## Computed density and Debye temperature, crystals that contain indium

Below are calculated values of density and Debye temperature for 12 crystals that contain indium. All calculations used MACE-MPA-0 in MACE.

| crystal | structure | density (g/cm³) | elastic Debye temperature (K) |
|---|---|---|---|
| GaInN2 | P-4m2 | 6.4 | 418.17 |
| InPb2N | P6_3/mmc | 9.2 | 123.35 |
| MgGaInO4 | Imma | 5.4 | 505.70 |
| GaIn2As3 | P3m1 | 5.2 | 226.57 |
| InAgSb2 | P-6m2 | 7.1 | 122.57 |
| Ga2In3AsN4 | R3m | 6.2 | 337.91 |
| In3SbP2 | I-4m2 | 4.9 | 230.04 |
| LuIn2BiO6 | P-3m1 | 8.0 | 346.50 |
| In2AsP | Ima2 | 5.0 | 242.70 |
| AlGa2InSb4 | Cm | 5.1 | 226.07 |
| Al3In2As4P | Imm2 | 4.3 | 301.27 |
| Sc2AlIn2N5 | C2/m | 6.0 | 620.99 |

The data give no clear link between the Debye temperature and the density. For the 3 crystals that contain phosphorus, the mean density is 4.7 g/cm³, compared with 6.5 g/cm³ for the others. The Debye temperature of InPb2N, 123.35 K, is close to that of InAgSb2, 122.57 K. Their densities differ clearly: 9.2 g/cm³ against 7.1 g/cm³. The density ranges from 4.3 g/cm³ for Al3In2As4P to 9.2 g/cm³ for InPb2N.